**A data brief on crystals of space group Cmme: net spin moments per atom**

We calculated the net spin moments per atom of 6 crystals of space group Cmme with r2SCAN, using VASP. The results are summarized in the table. The crystal structures had been relaxed with PBEsol before these calculations. The column for mean atomic mass needs no calculation, since the formula determines it.

```
crystal,mean atomic mass (u),net moment per atom (μB)
NaMnFeAs2,56.7,0.815
Fe2Ni,56.8,1.967
FeCo,57.4,2.272
KMnFeAs2,59.9,0.777
NdBrO,80.0,0.000
HfCoIrSi2,97.2,0.088
```

As a rule, the net spin moment per atom is smaller where the mean atomic mass is higher, though the trend is not strict. One exception is FeCo. Its mean atomic mass of 57.4 u is higher than the 56.7 u of NaMnFeAs2, but its net spin moment per atom, 2.272 μB, is larger than that of NaMnFeAs2, 0.815 μB. Among these crystals, FeCo has the largest net spin moment per atom (2.272 μB) and NdBrO the smallest (0.000 μB). Compare NaMnFeAs2 (mean atomic mass 56.7 u, net spin moment per atom 0.815 μB) with Fe2Ni (mean atomic mass 56.8 u, net spin moment per atom 1.967 μB): the first property is nearly equal, the second is not.